Calculated band gap, mean nearest-neighbour distance and onset of strong absorption for crystals of four elements

Below are band gap, mean nearest-neighbour distance and onset of strong absorption of 7 crystals of four elements. All values were calculated with SCAN using VASP 6.6.1.

```json
[
  {"crystal": "BaHfP2O8", "structure": "P-3m1", "band gap (eV)": 5.11, "mean nearest-neighbour distance (Å)": 1.68, "onset of absorption above 10 per μm (eV)": 5.98},
  {"crystal": "BaHfAs2O8", "structure": "P-3m1", "band gap (eV)": 4.46, "mean nearest-neighbour distance (Å)": 1.81, "onset of absorption above 10 per μm (eV)": 5.68},
  {"crystal": "BaHfN2O8", "structure": "P-3m1", "band gap (eV)": 3.70, "mean nearest-neighbour distance (Å)": 1.54, "onset of absorption above 10 per μm (eV)": 5.08},
  {"crystal": "BaHfSb2O8", "structure": "P-3m1", "band gap (eV)": 3.02, "mean nearest-neighbour distance (Å)": 1.96, "onset of absorption above 10 per μm (eV)": 4.09},
  {"crystal": "BaTa2Bi2O9", "structure": "I4/mmm", "band gap (eV)": 2.45, "mean nearest-neighbour distance (Å)": 2.11, "onset of absorption above 10 per μm (eV)": 3.86},
  {"crystal": "Ta2PbBi2O9", "structure": "I4/mmm", "band gap (eV)": 2.07, "mean nearest-neighbour distance (Å)": 2.10, "onset of absorption above 10 per μm (eV)": 3.86},
  {"crystal": "LaTaSn2O6", "structure": "Fm-3m", "band gap (eV)": 1.51, "mean nearest-neighbour distance (Å)": 2.22, "onset of absorption above 10 per μm (eV)": 2.80}
]
```

A higher onset of strong absorption tends to go with a larger band gap in this set. BaHfN2O8 5.08 eV, BaHfP2O8 5.98 eV, BaHfAs2O8 5.68 eV, BaHfSb2O8 4.09 eV. The onset of strong absorption does not change in one direction down the group.